For 12 crystals that contain phosphorus I computed the formation energy and mean nearest-neighbour distance with PET-OMat-S. The calculations were carried out in UPET 0.3.1, and the table summarizes the results.

```
crystal,structure,formation energy (eV/atom),mean nearest-neighbour distance (Å)
Al2Ga2AsP3,P3m1,-0.4764,2.40
TaNbAsP,Pc,-0.7527,2.57
Ga2PN,Cm,-0.2991,2.08
Al2In2AsP3,Cm,-0.4026,2.45
Al3Ga3PN5,P3m1,-0.7916,1.97
K2CuP,Cmcm,-0.3467,2.80
AlP,WC type,-0.1292,2.56
Cu3PS4,Pmn2_1,-0.2834,2.17
Ga10As4PN5,Pm,-0.1252,2.13
Ga5InSb5P,Pmm2,-0.1356,2.65
Al4SbAs2P,Cmmm,-0.1534,2.61
NaMgP,P4/nmm,-0.6307,2.71
```

The formation energies and mean nearest-neighbour distances in the table do not vary together in any evident manner. The formation energy ranges from −0.7916 eV/atom for Al3Ga3PN5 to −0.1252 eV/atom for Ga10As4PN5.

Whether all of these crystals can be prepared is not addressed by calculations of this type, and several of them have so far been proposed only on paper.